Below are the minimum direct gap and ionisation energy of 8 films that contain oxygen. The values are results of revPBE+D3(BJ) calculations carried out with CP2K. The geometries were taken from earlier relaxations with PBEsol.

```
crystal          crystal structure    film  minimum direct gap (eV)  ionisation energy (eV)
AlIn2Cu3O6(100)               C2/m  21.1 Å                     0.26                     5.6
LaLuCO(11-20)                  R3m   7.1 Å                     0.75                     2.4
In2O3(0001)                   R-3c   9.7 Å                     1.52                     6.4
K2HgO2(100)                 I4/mmm   3.9 Å                     1.75                     2.6
Ga2O3(100)                    C2/m   6.0 Å                     2.38                     7.0
MgSnO3(0001)                   R-3   9.4 Å                     3.19                     6.3
SiO2(0001)                  P3_221   9.1 Å                     3.89                     8.2
Al2O3(100)                    C2/m  11.5 Å                     4.65                     7.0
```

The minimum direct gap ranges from 0.26 eV for AlIn2Cu3O6(100) to 4.65 eV for Al2O3(100). For most crystals in the table, a larger minimum direct gap corresponds to a higher ionisation energy. One exception is LaLuCO(11-20). Its minimum direct gap is larger than that of AlIn2Cu3O6(100) (0.75 eV against 0.26 eV), but its ionisation energy, 2.4 eV, is lower than that of AlIn2Cu3O6(100), 5.6 eV.